I calculated the elastic constant C11, elastic constant C33, mean nearest-neighbour distance and transverse speed of sound for 6 crystals of two elements with PBE, using VASP, and put the results in the table below.

```
crystal  structure  C11 (GPa)  C33 (GPa)  mean nearest-neighbour distance (Å)  transverse speed of sound (km/s)
CdCl2        I-42d       5.58       10.4                                 2.51                             0.834
HgTe        P3_221      19.01       31.0                                 2.74                             0.970
CuCl      wurtzite      60.37       78.7                                 2.33                             1.612
Si3Ge         P3m1     170.56      192.7                                 2.38                             4.376
HfO2      P4_2/mnm     269.08      466.5                                 2.10                             3.373
FeCo4       I4/mmm     369.36      276.3                                 2.46                             3.120
```

The elastic constant C33 and the mean nearest-neighbour distance tend to move in opposite directions here. Where the elastic constant C33 is higher, the mean nearest-neighbour distance is usually smaller. One exception is FeCo4 compared with CuCl: the elastic constant C33 of FeCo4 is higher (276.3 GPa against 78.7 GPa), but its mean nearest-neighbour distance is larger, at 2.46 Å against 2.33 Å.